**The densities of crystals with the zinc-blende structure**

The table below lists the densities of 6 crystals with the zinc-blende structure, calculated with SG4 in VASP. Unlike the other columns, the mean atomic mass is obtained from the formula rather than from the calculations.

```
crystal	mean atomic mass (u)	density (g/cm³)
HgSe	140	8.00
HgTe	164	7.88
HgS	116	7.58
InSb	118	5.68
GaAs	72	5.32
MgTe	76	3.79
```

The table shows a tendency for the density to be higher in crystals whose mean atomic mass is higher. The comparison of HgTe with HgSe departs from the trend: the mean atomic mass is 164 u for HgTe and 140 u for HgSe, but the density is 7.88 g/cm³ and 8.00 g/cm³, so HgTe has the lower value.